Table of formation energy and minimum direct gap for crystals that contain tin

r2SCAN+rVV10 calculations in VASP 6.6.1 supply the formation energy and minimum direct gap for the 12 crystals that contain tin of this table. Mean atomic masses come from the chemical formulas, not from the calculations.

| crystal | formation energy (eV/atom) | minimum direct gap (eV) | mean atomic mass (u) |
|---|---|---|---|
| GeSnBi4Te8 (C2/m) | -0.23 | 0.751 | 146.29 |
| SnPbBr4 (P4/nmm) | -0.99 | 1.951 | 107.59 |
| SnSe (wurtzite) | -0.27 | 0.814 | 98.84 |
| PtSnS4 (P2/m) | -0.56 | 1.596 | 73.67 |
| ZrSn2Se3S3 (Cm) | -0.86 | 0.995 | 73.53 |
| GeSnS2 (P4mm) | -0.25 | 0.592 | 63.86 |
| Si3Ge4Sn (P-43m) | 0.06 | 0.475 | 61.69 |
| MgSn5O6 (P4mm) | -1.62 | 1.592 | 59.49 |
| CaZnSn2O4 (P4mm) | -1.80 | 2.011 | 50.86 |
| MgZnSn2O4 (P4mm) | -1.70 | 1.695 | 48.89 |
| MgGe2SnO5 (P3m1) | -1.52 | 0.573 | 40.92 |
| MgSnO3 (P4mm) | -2.03 | 2.014 | 38.20 |

MgSnO3 has the largest minimum direct gap in the table (2.014 eV). The smallest belongs to Si3Ge4Sn (0.475 eV). In most cases, a crystal with a larger minimum direct gap has a lower formation energy. Compared with MgGe2SnO5, SnSe has the larger minimum direct gap (0.814 eV against 0.573 eV) and still the higher formation energy (-0.27 eV/atom against -1.52 eV/atom). Likewise, SnPbBr4 does not follow the tendency relative to MgSn5O6. Its minimum direct gap is larger (1.951 eV against 1.592 eV), and its formation energy is nevertheless higher (-0.99 eV/atom against -1.62 eV/atom).